Results for crystals of two elements: minimum direct gaps

This section turns to 12 crystals of two elements, whose minimum direct gaps were computed with WC as implemented in FLEUR and are listed in the table that follows. The calculations start from crystal structures that had already been relaxed with r2SCAN. The mean atomic mass listed in the table is not a result of the calculations but follows directly from the chemical formula.

| crystal | structure | minimum direct gap (eV) | mean atomic mass (u) |
|---|---|---|---|
| BeO | wurtzite | 7.547 | 13 |
| MgH2 | rutile | 4.452 | 9 |
| MgH2 | Pnma | 3.377 | 9 |
| TiO2 | Pbcn | 2.645 | 27 |
| La2O3 | P6/mmm | 2.031 | 65 |
| TiO2 | P4_2/mnm | 1.843 | 27 |
| AlAs | wurtzite | 1.712 | 51 |
| Cu2O | Cmcm | 0.998 | 48 |
| MgS2 | P6_3/mmc | 0.946 | 29 |
| RuS2 | Pa-3 | 0.917 | 55 |
| In2O3 | Pbcn | 0.883 | 56 |
| FeSi | P2_13 | 0.165 | 42 |

Of all the crystals listed, BeO shows the largest minimum direct gap (7.547 eV), while the smallest minimum direct gap belongs to FeSi (0.165 eV). Looking across the table, the mean atomic mass is mostly lower where the minimum direct gap is larger, even if this does not hold for every pair of crystals. The comparison between La2O3 and FeSi does not fit this picture. The minimum direct gap of La2O3 is 2.031 eV, larger than the 0.165 eV of FeSi, but the mean atomic mass of La2O3 is higher, at 65 u compared with 42 u.